Results for films with (10-11) faces: surface energy, minimum direct gap and electron affinity

For 9 films with (10-11) faces, the surface energy, minimum direct gap and electron affinity were calculated with PBEsol, using VASP. The values are collected below.

<table>
<tr><th>crystal</th><th>crystal structure</th><th>film</th><th>surface energy (J/m²)</th><th>minimum direct gap (eV)</th><th>electron affinity (eV)</th></tr>
<tr><td>Ag6TeO6(10-11)</td><td>R-3</td><td>10.0 Å</td><td>0.4</td><td>0.4</td><td>5.33</td></tr>
<tr><td>TiO2(10-11)</td><td>P3_121</td><td>3.9 Å</td><td>0.5</td><td>2.7</td><td>4.80</td></tr>
<tr><td>SrSb2O6(10-11)</td><td>P-31m</td><td>10.5 Å</td><td>0.9</td><td>2.2</td><td>4.78</td></tr>
<tr><td>CaCd2Sb2(10-11)</td><td>P-3m1</td><td>10.6 Å</td><td>0.6</td><td>0.7</td><td>3.90</td></tr>
<tr><td>LuInO3(10-11)</td><td>R-3</td><td>9.2 Å</td><td>1.8</td><td>1.8</td><td>3.46</td></tr>
<tr><td>Ti2O3(10-11)</td><td>R-3c</td><td>4.2 Å</td><td>1.5</td><td>0.3</td><td>3.41</td></tr>
<tr><td>NaNbO3(10-11)</td><td>R-3</td><td>17.7 Å</td><td>0.7</td><td>4.0</td><td>2.69</td></tr>
<tr><td>La2SO2(10-11)</td><td>P-3m1</td><td>6.2 Å</td><td>0.6</td><td>3.2</td><td>1.76</td></tr>
<tr><td>Rb2CO3(10-11)</td><td>P6_3/mcm</td><td>4.1 Å</td><td>0.1</td><td>2.8</td><td>0.75</td></tr>
</table>

The surface energies do not follow the minimum direct gaps in any clear way in these data. Of the crystals in the table, LuInO3(10-11) has the highest surface energy, 1.8 J/m², and Rb2CO3(10-11) the lowest, 0.1 J/m².